## Crystals of four elements compared by mean nearest-neighbour distance and effective electron mass

Listed are 7 crystals of four elements together with their mean nearest-neighbour distance and effective electron mass. The values were calculated in GPAW 26.7.0 with PBE+D3(BJ). The column giving the mean atomic mass follows from the formula and therefore carries no computational uncertainty.

\begin{tabular}{lrrr}
\hline
crystal & mean nearest-neighbour distance (Å) & mean atomic mass (u) & electron mass (mₑ) \\
\hline
NaBH4O4 (P2\_1/c) & 1.1686 & 10 & 0.549 \\
Ta2WMoO11 (R3m) & 1.8148 & 55 & 0.717 \\
ZrSb2H2O6 (P-3m1) & 1.8216 & 39 & 0.641 \\
ZrGePb2O6 (I4mm) & 2.0784 & 67 & 0.287 \\
AlB2Sb2As (P3m1) & 2.2320 & 61 & 0.335 \\
HfPtSe2S2 (Pm) & 2.4826 & 99 & 0.493 \\
ZrSn3Se2S6 (C2/m) & 2.5940 & 66 & 0.534 \\
\hline
\end{tabular}

With 2.5940 Å, ZrSn3Se2S6 shows the largest mean nearest-neighbour distance of the set, while NaBH4O4, with 1.1686 Å, shows the smallest. The mean nearest-neighbour distance and the mean atomic mass tend to increase together: where the mean nearest-neighbour distance is larger, the mean atomic mass is mostly higher too. One departure from this pattern concerns ZrSb2H2O6 and Ta2WMoO11. The mean nearest-neighbour distance of ZrSb2H2O6 is larger (1.8216 Å against 1.8148 Å), while its mean atomic mass is lower (39 u against 55 u).